# Computed bulk modulus, formation energy and density of selected crystals that contain aluminium

For 7 crystals that contain aluminium, the bulk modulus, formation energy and density given here were calculated with PET-MAD-S 1.6, using UPET 0.3.1. The mean atomic mass is taken from the formula of each crystal, not from the calculations.

| crystal | mean atomic mass (u) | bulk modulus (GPa) | formation energy (eV/atom) | density (g/cm³) |
|---|---|---|---|---|
| Al3Ga2SbP4 (Cm) | 46.60 | 71.55 | -0.52 | 3.526 |
| MgAl3B8 (Pmmm) | 15.98 | 179.64 | -0.12 | 3.102 |
| Al11Ga (Amm2) | 30.54 | 82.28 | 0.04 | 3.160 |
| Al3SbAs2 (P2/m) | 58.76 | 77.14 | -0.13 | 4.854 |
| Al2CuAgSe4 (Pc) | 67.66 | 60.15 | -0.74 | 4.870 |
| AlGa3SbP3 (Pmm2) | 56.35 | 70.19 | -0.45 | 4.204 |
| AlGa3Bi2As2 (P3m1) | 100.49 | 52.20 | -0.19 | 6.109 |

Of all entries, AlGa3Bi2As2 has the lowest bulk modulus at 52.20 GPa, and MgAl3B8 the highest at 179.64 GPa. Where the bulk modulus is higher, the mean atomic mass is mostly lower.

Not every pair follows the pattern. For Al3SbAs2 and Al3Ga2SbP4, the bulk moduli are 77.14 GPa and 71.55 GPa, so Al3SbAs2 has the higher bulk modulus, yet the mean atomic masses are 58.76 u and 46.60 u, and the mean atomic mass of Al3SbAs2 is the higher one. Among the 4 crystals that contain gallium, the bulk modulus averages 69.06 GPa, while the others average 105.64 GPa.